For 10 crystals that contain aluminium, we calculated the minimum direct gap, mean nearest-neighbour distance and effective electron mass using r2SCAN as implemented in VASP, and the results are collected here.

| crystal | minimum direct gap (eV) | mean nearest-neighbour distance (Å) | electron mass (mₑ) |
|---|---|---|---|
| BaAl2B2O7 (R32) | 5.3 | 1.564 | 0.54 |
| Al2BN3 (P3m1) | 5.0 | 1.719 | 0.65 |
| Al2SiGeO7 (Cm) | 4.5 | 1.699 | 0.46 |
| MgAlGaO4 (R3m) | 3.7 | 1.924 | 0.34 |
| MgAlInO4 (R3m) | 3.5 | 1.938 | 0.33 |
| BaZrAl2O6 (I-42m) | 3.4 | 2.017 | 1.84 |
| LaAl2BiO6 (I-42m) | 3.1 | 2.021 | 0.31 |
| Al2Ga3InN6 (Pm) | 1.9 | 1.923 | 0.20 |
| Al2In2BN5 (I-4m2) | 1.4 | 1.912 | 0.22 |
| Al4P3N (P-43m) | 1.0 | 2.124 | 0.28 |

BaAl2B2O7 shows the largest minimum direct gap in the table, at 5.3 eV, while Al4P3N shows the smallest, at 1.0 eV. The effective electron mass and the minimum direct gap broadly rise together: where the effective electron mass is larger, the minimum direct gap is mostly larger.

For BaZrAl2O6 and Al2SiGeO7 the pattern is reversed: BaZrAl2O6 leads in effective electron mass (1.84 mₑ against 0.46 mₑ), yet its minimum direct gap is smaller (3.4 eV against 4.5 eV). On average, the minimum direct gap is 3.9 eV for the 6 crystals that contain oxygen and 2.3 eV for the others.